For 14 crystals that contain titanium, the static permittivity, Young's modulus and bulk modulus were calculated with PBE in VASP. The values are given below.

```
crystal           structure  static relative permittivity  Young's modulus (GPa)  bulk modulus (GPa)
TiSiO4                 Pnc2                            29                    293              245.23
TiO2               I4_1/amd                            59                    150              178.96
Mg2TiSiO6                R3                            15                    245              175.12
ZrHfTiGeO8               P2                            19                    134              174.98
TiCoSb         half-Heusler                            32                    191              141.68
Sc2TiSiO7                Cm                            13                    151              141.13
Ba2TiPbO6             Fm-3m                            63                    195              130.59
TiSiN2O                  Cc                             9                    121              112.22
TiSiN2O                P2_1                             9                    124              107.58
TiO2                  Fd-3m                             7                     49               90.49
Sr2TiPbO6              P4mm                            31                    107               79.94
CaTi2PbO6              Pmm2                            22                    101               71.31
BaCaTi4Pb2O12          Amm2                            29                    104               66.45
K2Li2HfTiN4           I-42m                            12                     67               62.39
```

The highest Young's modulus in the table is found for TiSiO4 (293 GPa), the lowest for TiO2 (Fd-3m) (49 GPa). As a rule, the bulk modulus rises with the Young's modulus in this table. An exception is Ba2TiPbO6: its Young's modulus is higher than that of TiO2 (I4_1/amd) (195 GPa against 150 GPa), yet its bulk modulus is lower (130.59 GPa against 178.96 GPa). A further exception is found for BaCaTi4Pb2O12 and TiO2 (Fd-3m): BaCaTi4Pb2O12 has the higher Young's modulus (104 GPa against 49 GPa), yet its bulk modulus is lower than that of TiO2 (Fd-3m) (66.45 GPa against 90.49 GPa).